This brief collects calculated values of maximum atomic spin moment and maximum gap near the Fermi level for 6 point defects in crystals that contain yttrium. All calculations were done with vdW-DF-cx in SIESTA 5.4.2. All geometries had been relaxed with PBEsol prior to the calculations reported here.

| crystal | crystal structure | defect | max. spin moment of an atom (μB) | max. gap near the Fermi level (eV) |
|---|---|---|---|---|
| LaYTa2O8 | P2 | Y-on-Ta antisite (site 2 of 2), cell of 24 atoms | 0.000 | 4.048 |
| KYSO | Pmm2 | K vacancy, cell of 31 atoms | 0.409 | 1.415 |
| Y2Mn2O7 | Fd-3m | Mn vacancy, cell of 43 atoms | 2.611 | 0.551 |
| YScTa2O8 | P2 | Y-on-Ta antisite (site 2 of 2), cell of 24 atoms | 0.379 | 3.865 |
| YNbGe2O8 | I-4 | Ge vacancy (site 2 of 2), cell of 23 atoms | 0.636 | 2.190 |
| LaYO3 | P3m1 | Pb-doped, cell of 30 atoms | 0.219 | 2.909 |

In most cases, a crystal whose maximum atomic spin moment is larger has a smaller maximum gap near the Fermi level. The trend does not hold for the Y-on-Ta antisite in YScTa2O8 and Pb-doped LaYO3. Although the Y-on-Ta antisite in YScTa2O8 has a larger maximum atomic spin moment (0.379 μB versus 0.219 μB), its maximum gap near the Fermi level is larger, at 3.865 eV compared with 2.909 eV.